We calculated the density and volume per atom for 7 crystals that contain aluminium and collected the results in the table below. The method was HSE06, and the program was the unnamed code. Unlike the other columns, the mean atomic mass needed no calculation. We worked it out from the formula.

| crystal | structure | density (g/cm³) | volume per atom (Å³) | mean atomic mass (u) |
|---|---|---|---|---|
| ScAlN2 | Cmmm | 3.24 | 12.796 | 25.0 |
| Ti5Al2C3 | R-3m | 4.21 | 12.980 | 32.9 |
| Al8Co3Ni | Pm-3m | 4.26 | 14.678 | 37.6 |
| Al3NiCuRu | Amm2 | 6.42 | 13.107 | 50.7 |
| AlIn3P4 | P3m1 | 4.23 | 24.329 | 61.9 |
| AlIn3As4 | P3m1 | 5.15 | 27.032 | 83.9 |
| TaAl5Pt2 | I4/mmm | 9.57 | 15.321 | 88.3 |

The highest density in the table belonged to TaAl5Pt2, with 9.57 g/cm³, and the lowest to ScAlN2, with 3.24 g/cm³. Next we compared the mean atomic mass with the density. Crystals with a higher mean atomic mass mostly had a higher density as well, though not in every case. Not all crystals followed this. Compared with Al8Co3Ni, AlIn3P4 had a higher mean atomic mass, 61.9 u against 37.6 u, and still a lower density, 4.23 g/cm³ against 4.26 g/cm³.